### Calculated elastic constant C13, elastic constant C12 and lattice parameter a for crystals of space group P3m1 that contain germanium

Here we have 6 crystals of space group P3m1 that contain germanium, and the table gives their elastic constant C13, elastic constant C12 and lattice parameter a as we calculate them with PBEsol in CP2K 2026.2.

| crystal | C13 (GPa) | C12 (GPa) | a (Å) |
|---|---|---|---|
| SrAlGeH | 20.5 | 35.08 | 4.27 |
| CdGeBiN | 39.0 | 37.07 | 3.96 |
| SiGe2 | 29.4 | 38.02 | 4.00 |
| CdGeSbN | 29.6 | 47.84 | 3.93 |
| Si5Ge | 39.1 | 48.34 | 3.89 |
| SiGe | 28.4 | 48.37 | 3.95 |

Lattice parameter a and elastic constant C12 tend to pull in opposite directions here: a larger lattice parameter a usually comes with a lower elastic constant C12. Compare SiGe2 with CdGeBiN. With 4.00 Å against 3.96 Å, SiGe2 has the larger lattice parameter a, yet its elastic constant C12 of 38.02 GPa comes out higher than the 37.07 GPa we find for CdGeBiN. Of all these crystals, Si5Ge shows the smallest lattice parameter a at 3.89 Å, while SrAlGeH reaches 4.27 Å, the largest lattice parameter a here. For CdGeBiN we find a lattice parameter a of 3.96 Å and an elastic constant C12 of 37.07 GPa. For SiGe the lattice parameter a is about the same, 3.95 Å, but the elastic constant C12 is clearly different, 48.37 GPa.